Crystals that contain tin and their calculated mean nearest-neighbour distance and maximum zone-centre phonon frequency without LO shift

Calculations with UPET at the PET-MAD-S 1.6 level yielded the mean nearest-neighbour distance and maximum zone-centre phonon frequency without LO shift reported below for 8 crystals that contain tin. The mean atomic mass is not a calculated result but follows directly from the chemical formula.

| crystal | structure | mean nearest-neighbour distance (Å) | max. phonon at Γ, no LO shift (cm⁻¹) | mean atomic mass (u) |
|---|---|---|---|---|
| BeAg2SnSe4 | I-42m | 2.40 | 502 | 82.42 |
| SiSnPb | Pm | 2.62 | 415 | 118.00 |
| Si2GeSn | R3m | 2.45 | 389 | 61.88 |
| Zn2SnS3 | I4/mmm | 2.51 | 304 | 57.61 |
| Zn5Sn7 | I4mm | 2.74 | 182 | 96.49 |
| ZnSn3Se2S2 | I4/mmm | 2.75 | 157 | 80.45 |
| Zn3Sn2Te5 | C2/m | 2.87 | 151 | 107.16 |
| SnPb4Te5 | I4/mmm | 3.24 | 115 | 158.55 |

A smaller mean nearest-neighbour distance is mostly found in crystals whose maximum zone-centre phonon frequency without LO shift is higher. Not all pairs follow the trend. For SiSnPb, the maximum zone-centre phonon frequency without LO shift is higher than for Si2GeSn (415 cm⁻¹ against 389 cm⁻¹), while the mean nearest-neighbour distance of SiSnPb (2.62 Å) is larger than that of Si2GeSn (2.45 Å). The highest maximum zone-centre phonon frequency without LO shift in the table is found for BeAg2SnSe4, at 502 cm⁻¹, and the lowest for SnPb4Te5, at 115 cm⁻¹. The 4 crystals that contain zinc have a mean maximum zone-centre phonon frequency without LO shift of 198 cm⁻¹, while the remaining ones average 355 cm⁻¹.